Point defects in crystals that contain copper: calculated gap between filled and empty levels and maximum atomic spin moment

The values in the table were obtained from HSE06 calculations in the unnamed code and cover the gap between filled and empty levels and maximum atomic spin moment of 10 point defects in crystals that contain copper. The calculations started from crystal structures that had been relaxed with PBEsol.

| crystal | crystal structure | defect | gap between filled and empty levels (eV) | max. spin moment of an atom (μB) |
|---|---|---|---|---|
| InCuO2 | R-3m | Hg-doped, cell of 28 atoms | 0.0 | 0.18 |
| AlInCu2O4 | C2/m | In vacancy, −0.5% biaxial strain in the (001) plane, cell of 31 atoms | 0.0 | 0.38 |
| ScInCu2O4 | C2/m | N-doped, −0.75% biaxial strain in the (001) plane, cell of 32 atoms | 0.3 | 0.42 |
| ScIn2Cu3O6 | C2/m | N-doped, cell of 36 atoms | 0.3 | 0.44 |
| GaCuO2 | Pna2_1 | Ga vacancy, cell of 31 atoms | 0.6 | 0.48 |
| GaCuW2O8 | P2 | H interstitial, cell of 25 atoms | 0.9 | 0.65 |
| Ti2AlCuO6 | R3 | Al vacancy, cell of 39 atoms | 0.8 | 0.79 |
| Na4CuPdF8 | P-1 | F vacancy (site 3 of 4), cell of 27 atoms | 2.5 | 0.81 |
| CuSnF6 | P-1 | Pb-doped, cell of 32 atoms | 3.0 | 0.86 |
| Cu2O | P4_2/nnm | Mn-doped, −1.5% biaxial strain in the (001) plane, cell of 24 atoms | 0.5 | 3.47 |

The gap between filled and empty levels and the maximum atomic spin moment mostly rose together: crystals with a larger gap between filled and empty levels generally showed a larger maximum atomic spin moment. The H interstitial in GaCuW2O8 did not follow this tendency. Its gap between filled and empty levels was larger than that of Mn-doped Cu2O (0.9 eV against 0.5 eV), yet its maximum atomic spin moment was smaller, at 0.65 μB against 3.47 μB. We compared the 4 crystals that contain indium with the rest: their mean gap between filled and empty levels was 0.1 eV, compared with 1.4 eV for the others.